**Calculated effective hole mass and minimum direct gap for crystals of two elements**

Below are 9 crystals of two elements. For each one, the table gives effective hole mass and minimum direct gap. The values come from mBJ calculations in VASP. The crystal structures were relaxed beforehand with PBE.

```
crystal    structure  hole mass (mₑ)  minimum direct gap (eV)
GeSe             R3m           0.147                      0.7
Si2Ge             Cm           0.236                      1.2
Si2Ge           C2/c           0.250                      1.2
GaP             R-3m           0.305                      1.8
AlSb     zinc blende           0.224                      2.0
GaP      zinc blende           0.283                      2.7
SbF3           Fm-3m           1.022                      4.5
YF3            Fm-3m           3.323                      7.0
BN          wurtzite           0.712                      9.6
```

The largest minimum direct gap in the table belongs to BN. The smallest belongs to GeSe. Sort the crystals by minimum direct gap. The effective hole mass then mostly rises along the list. So a larger minimum direct gap tends to go with a larger effective hole mass. The tendency does not hold for AlSb and Si2Ge (C2/c). The minimum direct gap is 2.0 eV for AlSb and 1.2 eV for Si2Ge (C2/c). The effective hole mass is 0.224 mₑ for AlSb and 0.250 mₑ for Si2Ge (C2/c), so smaller for AlSb. 3 crystals here contain germanium. Their mean minimum direct gap is 1.0 eV. For the others, it is 4.6 eV.